**Crystals of four elements: volume per atom, density and minimum direct gap**

Below are 15 crystals of four elements with their volume per atom, density and minimum direct gap. The values come from r2SCAN calculations run in the unnamed plane-wave code. The mean atomic mass comes from the formula alone, not from the calculations.

\begin{tabular}{lrrrrr}
\hline
crystal & structure & mean atomic mass (u) & volume per atom (Å³) & density (g/cm³) & minimum direct gap (eV) \\
\hline
CaCdSn2P4 & I-4 & 64.23 & 27.25 & 3.914 & 1.12 \\
Cs2InAgCl6 & Fm-3m & 70.12 & 29.08 & 4.004 & 1.60 \\
CaInAgSe3 & Cm & 83.28 & 30.44 & 4.544 & 0.79 \\
SrCaTi2O6 & Cmmm & 31.94 & 11.60 & 4.573 & 2.58 \\
Ti2AlCuO6 & R3 & 28.23 & 9.78 & 4.794 & 1.12 \\
YScAl2O6 & I-42m & 28.38 & 9.68 & 4.867 & 3.48 \\
AlGa2In3Sb6 & C222 & 103.45 & 32.02 & 5.366 & 0.31 \\
BaZnAsF & P4/nmm & 74.16 & 21.43 & 5.747 & 0.59 \\
BaSrZr2O6 & Imm2 & 50.34 & 14.40 & 5.803 & 4.12 \\
ScAlInN3 & P3m1 & 38.13 & 10.76 & 5.883 & 2.19 \\
Sc2AlIn2N5 & R3m & 41.66 & 11.27 & 6.140 & 2.70 \\
Ba3Zr2TiO9 & P-3m1 & 52.42 & 14.11 & 6.171 & 3.21 \\
Zn2Hg3Pb3Se8 & Cmm2 & 124.12 & 31.09 & 6.629 & 1.03 \\
ZrAl2PbO6 & R32 & 44.84 & 10.46 & 7.115 & 3.08 \\
SnPb4Te2S3 & I4mm & 129.89 & 29.58 & 7.292 & 0.20 \\
\hline
\end{tabular}

Among these crystals, AlGa2In3Sb6 has the largest volume per atom (32.02 Å³) and YScAl2O6 the smallest volume per atom (9.68 Å³). Crystals with a larger volume per atom tend to have a higher mean atomic mass as well. Not every crystal fits. SrCaTi2O6 has the larger volume per atom (11.60 Å³, against 10.46 Å³ for ZrAl2PbO6) but the lower mean atomic mass (31.94 u, against 44.84 u). AlGa2In3Sb6 and SnPb4Te2S3 form a further exception. For AlGa2In3Sb6 the volume per atom is 32.02 Å³ and for SnPb4Te2S3 it is 29.58 Å³, so AlGa2In3Sb6 has the larger volume per atom. Even so, the mean atomic mass of AlGa2In3Sb6, 103.45 u, is lower than that of SnPb4Te2S3, 129.89 u.